Here are 7 crystals that contain zinc. The elastic constant C11 and isotopically pure lattice thermal conductivity at 300 K in each row come from PET-OMat-S calculations run in UPET 0.3.1.

| crystal | structure | C11 (GPa) | lattice thermal conductivity at 300 K, single isotopes (W/(m K)) |
|---|---|---|---|
| Zn4SeS3 | P-43m | 92.57 | 19 |
| ZnBeS2 | P6_3mc | 134.81 | 24 |
| MgZn3Se4 | P3m1 | 85.96 | 11 |
| Mg3ZnSe4 | P-43m | 62.60 | 13 |
| Zn3Te2S | P3m1 | 84.68 | 5 |
| Mg2ZnCdO4 | P3m1 | 158.40 | 21 |
| Zn2HgTe3 | I-4m2 | 67.92 | 2 |

The elastic constant C11 ranges from 62.60 GPa for Mg3ZnSe4 up to 158.40 GPa for Mg2ZnCdO4. Crystals with a higher isotopically pure lattice thermal conductivity at 300 K mostly have a higher elastic constant C11 too. Compare Mg3ZnSe4 and Zn3Te2S. The isotopically pure lattice thermal conductivity at 300 K of Mg3ZnSe4 is higher, 13 W/(m K) against 5 W/(m K), but its elastic constant C11 is lower: 62.60 GPa against 84.68 GPa. The 3 crystals that contain selenium have a mean elastic constant C11 of 80.38 GPa. The others average 111.45 GPa.